**A table of calculated band gaps for crystals of space group Pm-3m that contain chlorine**

Calculations with G0W0@PBE in VASP gave the band gaps for 8 crystals of space group Pm-3m that contain chlorine, which are tabulated below. The geometries were taken from an earlier relaxation with PBEsol. Unlike the other columns, the mean atomic mass was derived from the formula rather than calculated.

```
crystal   band gap (eV)  mean atomic mass (u)
NaLi3Cl4          8.568                 23.20
Na3LiCl4          8.143                 27.21
Sr3SbCl3          2.878                 70.14
KNa3Cl4           7.740                 31.23
Na4ICl3           7.129                 40.65
CsK3Cl4           7.376                 49.00
Sr3PCl3           2.857                 57.17
Li4BrCl3          8.507                 26.75
```

Among these crystals, the band gap was largest for NaLi3Cl4, with 8.568 eV, and smallest for Sr3PCl3, with 2.857 eV. The mean atomic mass tended to fall as the band gap rose.

The comparison of Sr3SbCl3 with Sr3PCl3 ran counter to this: a band gap of 2.878 eV against 2.857 eV came with a mean atomic mass of 70.14 u against 57.17 u, so the mean atomic mass of Sr3SbCl3 was higher. A mean band gap of 8.406 eV was found for the 3 crystals that contain lithium, and one of 5.596 eV for the rest.